For 8 sheets that contain bismuth, the electron affinity, ionisation energy and minimum direct gap were calculated in GPAW 26.7.0 at the PBE0@PBE level and are listed below. Structures used here had been relaxed beforehand with r2SCAN+D3(BJ).

```
crystal               form  electron affinity (eV)  ionisation energy (eV)  minimum direct gap (eV)
Bi2Sb2Te5S        2 layers                    4.10                   5.420                     1.34
BiSb3Te3Se3       2 layers                    4.28                   5.466                     1.21
BiSb3Te6      single layer                    3.84                   5.608                     1.83
Bi5SbTe9      single layer                    3.98                   5.809                     2.13
Bi3SbTe6      single layer                    3.95                   5.863                     2.13
Bi2Sb4Te3Se6  single layer                    4.25                   6.028                     1.95
Bi2Se3            3 layers                    4.73                   6.148                     1.42
BiClO             2 layers                    4.18                   8.523                     5.05
```

Minimum direct gap ranges from 1.21 eV for BiSb3Te3Se3 up to 5.05 eV for BiClO. Crystals with a higher ionisation energy mostly have a larger minimum direct gap as well, though not in every case. One exception: Bi2Se3 has the higher ionisation energy (6.148 eV against 5.809 eV for Bi5SbTe9), yet its minimum direct gap (1.42 eV) is smaller than that of Bi5SbTe9 (2.13 eV).